**Calculated elastic constant C13, maximum zone-centre phonon frequency without LO shift and minimum optical phonon frequency for crystals that contain selenium**

The table lists elastic constant C13, maximum zone-centre phonon frequency without LO shift and minimum optical phonon frequency for 8 crystals that contain selenium. All values were calculated with SevenNet-0 in SevenNet.

```
crystal            C13 (GPa)  max. phonon at Γ, no LO shift (cm⁻¹)  min. optical phonon at Γ (cm⁻¹)
HfSiSe4 (P-4m2)         47.5                                   283                            40.00
ThSbSe (P4/nmm)         47.5                                   135                            39.73
FeAuSe2 (R3m)           28.4                                   224                            38.90
Mg3HgSe2S2 (P3m1)       30.6                                   330                            27.30
Mg2Hg3SeS4 (R3m)        31.9                                   317                            20.29
Hg3Se2S (I-4m2)         39.6                                   211                            12.72
ZnPbSe2 (R-3m)          44.4                                   157                           −61.29
Al2SeO2 (I4/mmm)        21.3                                   713                          −136.47
```

The maximum zone-centre phonon frequency without LO shift mostly runs against the elastic constant C13. A higher elastic constant C13 tends to mean a lower maximum zone-centre phonon frequency without LO shift. HfSiSe4 goes against this: its elastic constant C13 is higher than that of Hg3Se2S (47.5 GPa against 39.6 GPa), yet its maximum zone-centre phonon frequency without LO shift is higher (283 cm⁻¹ against 211 cm⁻¹). Mg2Hg3SeS4 and FeAuSe2 do not follow the trend either. The elastic constant C13 of Mg2Hg3SeS4 (31.9 GPa) is higher than that of FeAuSe2 (28.4 GPa), but the maximum zone-centre phonon frequency without LO shift of Mg2Hg3SeS4 (317 cm⁻¹) is higher than the maximum zone-centre phonon frequency without LO shift of FeAuSe2 (224 cm⁻¹). A negative value in this table stands for an imaginary phonon frequency. It means the structure is not stable in this form.